I computed the minimum direct gaps for 7 crystals that contain magnesium with r2SCAN+D3(BJ), using GPAW, and collect the results in the following table. The structures used here had already been relaxed with PBEsol. Unlike the other columns, the mean atomic mass comes from the formula and not from any calculation.

```
crystal           minimum direct gap (eV)  mean atomic mass (u)
MgZnAsI (P3m1)                        0.9                 72.88
MgZnTe2 (R3m)                         1.9                 86.22
SrMg2Sb2 (P-3m1)                      2.1                 75.95
SrMg2As2 (P-3m1)                      2.3                 57.21
Mg3SeS2 (I-4m2)                       3.7                 36.00
MgSiN2 (Pna2_1)                       5.2                 20.10
MgF2 (fluorite)                       8.0                 20.77
```

Crystals with a higher mean atomic mass mostly have a smaller minimum direct gap. The tendency does not hold for MgZnTe2 and MgZnAsI: although the mean atomic mass of MgZnTe2 (86.22 u) is higher than that of MgZnAsI (72.88 u), the minimum direct gap of MgZnTe2 (1.9 eV) is larger than that of MgZnAsI (0.9 eV).